# Calculated work function and surface energy of films with (111) faces

Here are 11 films with (111) faces with their work function and surface energy. Every value was computed with PBEsol, and the runs were done in GPAW.

\begin{tabular}{lrrrr}
\hline
crystal & crystal structure & film & work function (eV) & surface energy (J/m²) \\
\hline
K(111) & bcc & 9.0 Å & 2.17 & 0.15 \\
LaSn3(111) & Cu3Au type & 8.2 Å & 3.85 & 0.63 \\
Fe(111) & bcc & 4.0 Å & 4.02 & 3.13 \\
RuGe2(111) & fluorite & 10.2 Å & 4.55 & 0.85 \\
Te(111) & Pm-3m & 14.5 Å & 4.73 & 0.42 \\
Cu(111) & fcc & 6.2 Å & 4.86 & 1.64 \\
Fe3Ni(111) & Cu3Au type & 6.0 Å & 5.09 & 2.56 \\
CoSi2(111) & fluorite & 6.1 Å & 5.15 & 1.66 \\
Co3Mo(111) & Cu3Au type & 6.1 Å & 5.18 & 2.95 \\
Au(111) & bcc & 5.6 Å & 5.21 & 1.75 \\
Rb2SbCl6(111) & Fm-3m & 17.5 Å & 5.23 & 0.06 \\
\hline
\end{tabular}

At the top of the range, the surface energy of Fe(111) is highest, at 3.13 J/m². At the bottom sits Rb2SbCl6(111), with 0.06 J/m². There is no clear link between the surface energy and the work function in these results.